For 11 crystals that contain aluminium, the table gives the density of states near the Fermi level and net spin moment per atom as calculated with PW91 in GPAW. The crystal structures used here are relaxed beforehand with PBEsol. We take the mean atomic mass from the formula, not from the calculations.

```
crystal    structure  DOS within 0.2 eV of the Fermi level (states/eV per atom)  net moment per atom (μB)  mean atomic mass (u)
AlFe       CsCl type                                                      1.065                      0.35                 41.41
YMnAl         P4/nmm                                                      0.870                      0.78                 56.94
AlCoRh          P3m1                                                      0.863                      0.33                 62.94
VAlSe2O2        Cmmm                                                      0.598                      0.23                 44.64
Mn2AlB2         Cmmm                                                      0.589                      0.08                 31.70
Al4CoCu3        P3m1                                                      0.527                      0.12                 44.69
AlCoCu2         P4mm                                                      0.490                      0.05                 53.25
Al2CoCu       P4/mmm                                                      0.415                      0.09                 44.11
Al5CoW2       P4/mmm                                                      0.408                      0.20                 70.19
Al3CoCu2      P4/mmm                                                      0.313                      0.08                 44.50
TiAl2BiO6        R32                                                      0.312                      0.10                 40.68
```

The net spin moment per atom ranges from 0.05 μB for AlCoCu2 to 0.78 μB for YMnAl. In most cases, a higher density of states near the Fermi level goes together with a larger net spin moment per atom.

The tendency does not hold for Mn2AlB2 and Al5CoW2. With 0.589 states/eV per atom against 0.408 states/eV per atom, Mn2AlB2 has the higher density of states near the Fermi level, yet its net spin moment per atom (0.08 μB) is smaller than that of Al5CoW2 (0.20 μB). We see the same break for AlCoCu2 compared with TiAl2BiO6. The density of states near the Fermi level of AlCoCu2 is higher, at 0.490 states/eV per atom against 0.312 states/eV per atom for TiAl2BiO6, while its net spin moment per atom is smaller, at 0.05 μB against 0.10 μB. A nearly equal density of states near the Fermi level (0.870 states/eV per atom for YMnAl, 0.863 states/eV per atom for AlCoRh) does not bring a similar net spin moment per atom here, since the values are 0.78 μB and 0.33 μB. On average, the net spin moment per atom comes to 0.08 μB for the 4 crystals that contain copper and to 0.30 μB for the rest.